This table gives calculated values, not measured ones: the maximum gap near the Fermi level and maximum atomic spin moment of 8 point defects in crystals that contain zirconium, obtained with PBEsol in GPAW.

| crystal | crystal structure | defect | max. gap near the Fermi level (eV) | max. spin moment of an atom (μB) |
|---|---|---|---|---|
| ZrGeO4 | I4_1/a | Ga-doped, cell of 24 atoms | 3.77 | 0.069 |
| BaZrO3 | cubic perovskite | Ba vacancy, cell of 34 atoms | 3.29 | 0.078 |
| ZrHfTi2O8 | Pm | In-doped, cell of 24 atoms | 3.41 | 0.097 |
| ZrO2 | P4_2/nmc | P-doped, cell of 24 atoms | 1.44 | 0.220 |
| ZrHfN2Cl2 | – | Se-doped, sheet, cell of 24 atoms | 1.63 | 0.221 |
| ZrHfO4 | P2_1/m | 6.25% N | 2.93 | 0.222 |
| ZrPI | – | Zr-on-I antisite, sheet, cell of 36 atoms | 0.69 | 0.316 |
| ZrMnO3 | R-3 | Mn interstitial, cell of 41 atoms | 0.88 | 4.246 |

Where the maximum gap near the Fermi level is larger, the maximum atomic spin moment is mostly smaller. The tendency does not hold between ZrHfO4 with 6.25% N and P-doped ZrO2: the maximum gap near the Fermi level is 2.93 eV for ZrHfO4 with 6.25% N and 1.44 eV for P-doped ZrO2, but the maximum atomic spin moment is 0.222 μB for ZrHfO4 with 6.25% N and 0.220 μB for P-doped ZrO2, so ZrHfO4 with 6.25% N has the larger maximum atomic spin moment. The maximum gap near the Fermi level ranges from 0.69 eV for the Zr-on-I antisite in ZrPI to 3.77 eV for Ga-doped ZrGeO4.